## Calculated densities of states near the Fermi level of crystals of four elements

For 17 crystals of four elements, the densities of states near the Fermi level were calculated with rSCAN using Quantum ESPRESSO, and the results are gathered in the following table. Before these calculations were carried out, the crystal structures had been relaxed with a different method, r2SCAN. The mean atomic mass listed in the table is not a result of the calculations but follows directly from the chemical formula.

| crystal | structure | mean atomic mass (u) | DOS within 0.2 eV of the Fermi level (states/eV per atom) |
|---|---|---|---|
| Ba2TiNbO6 | P4/mmm | 51 | 0.230 |
| TiTaMoSi6 | P2 | 55 | 0.305 |
| TiTaWSi6 | P2 | 65 | 0.318 |
| KWN2F | P4/mmm | 54 | 0.320 |
| TiAlNiRu | P4mm | 59 | 0.336 |
| RbWN2F | P4/mmm | 63 | 0.350 |
| TiNb2MoN4 | P3m1 | 48 | 0.363 |
| CsWN2F | P4/mmm | 73 | 0.386 |
| TiTaAl3Co | Amm2 | 61 | 0.402 |
| TaNbMo2P4 | Amm2 | 74 | 0.459 |
| CuIrWMo | Pmm2 | 134 | 0.648 |
| TaPtIrW | Pmm2 | 188 | 0.650 |
| PtIrRuW | Pmm2 | 168 | 0.805 |
| TaAlNiRu | P4mm | 92 | 0.808 |
| NbAlNiRu | P4mm | 70 | 0.823 |
| Ta2NbRu4W | P4mm | 130 | 0.894 |
| Nb3AlAgMo3 | Pmm2 | 88 | 1.019 |

In most cases, a crystal whose mean atomic mass is higher than that of another also has the higher density of states near the Fermi level of the two, though some pairs depart from this pattern. An exception can be seen in TaPtIrW compared with Nb3AlAgMo3, since TaPtIrW has a higher mean atomic mass (188 u as opposed to 88 u) but a lower density of states near the Fermi level (0.650 states/eV per atom as opposed to 1.019 states/eV per atom). Likewise, TiTaWSi6 has a higher mean atomic mass than TiNb2MoN4, with 65 u as opposed to 48 u, but its density of states near the Fermi level is lower: 0.318 states/eV per atom for TiTaWSi6 and 0.363 states/eV per atom for TiNb2MoN4. A steady rise in the density of states near the Fermi level is found along KWN2F 0.320 states/eV per atom, RbWN2F 0.350 states/eV per atom, CsWN2F 0.386 states/eV per atom, where one element is exchanged for the next one down its group.